Results for oxygen-doped crystals: density of states near the Fermi level and substitution energy

For 12 oxygen-doped crystals, the density of states near the Fermi level and substitution energy were calculated with PBEsol using GPAW 26.7.0, and the table gives the results.

| crystal | crystal structure | defect | DOS within 0.4 eV of the Fermi level (states/eV per atom) | substitution energy (eV) |
|---|---|---|---|---|
| TaN | WC type | O-doped, cell of 36 atoms | 0.08 | -0.35 |
| TaW3C4 | Pmm2 | O-doped, cell of 32 atoms | 0.24 | -3.15 |
| Zr2CN | R-3m | O-doped, cell of 28 atoms | 0.25 | -3.73 |
| Zr3HfCN3 | R3m | O-doped, cell of 32 atoms | 0.27 | -1.57 |
| MgZrInC | P-6m2 | O-doped, cell of 32 atoms | 0.30 | -4.20 |
| HfMoN2 | P-6m2 | O-doped, cell of 36 atoms | 0.32 | -0.71 |
| MoB2 | R-3m | O-doped, cell of 24 atoms | 0.32 | 1.20 |
| ZrHfN2 | P4/nmm | O-doped, cell of 32 atoms | 0.33 | -1.04 |
| TaMoN2 | P3m1 | O-doped, cell of 32 atoms | 0.34 | -0.46 |
| TiMoN2 | P-6m2 | O-doped, cell of 36 atoms | 0.53 | -0.85 |
| Ti4Al2BC | P-3m1 | O-doped, cell of 32 atoms | 0.57 | -3.77 |
| Ti3Zn3N | Fd-3m | O-doped, cell of 28 atoms | 0.70 | -1.55 |

No clear link between the substitution energy and the density of states near the Fermi level appears in these data. For O-doped Zr2CN, the substitution energy is -3.73 eV and the density of states near the Fermi level 0.25 states/eV per atom. For O-doped Ti4Al2BC, these are -3.77 eV and 0.57 states/eV per atom, close in the first but not in the second. At 1.20 eV, the substitution energy of O-doped MoB2 is the highest in the set, and at -4.20 eV, that of O-doped MgZrInC is the lowest. A mean substitution energy of -3.28 eV holds for the 5 crystals that contain carbon. The remaining ones average -0.54 eV.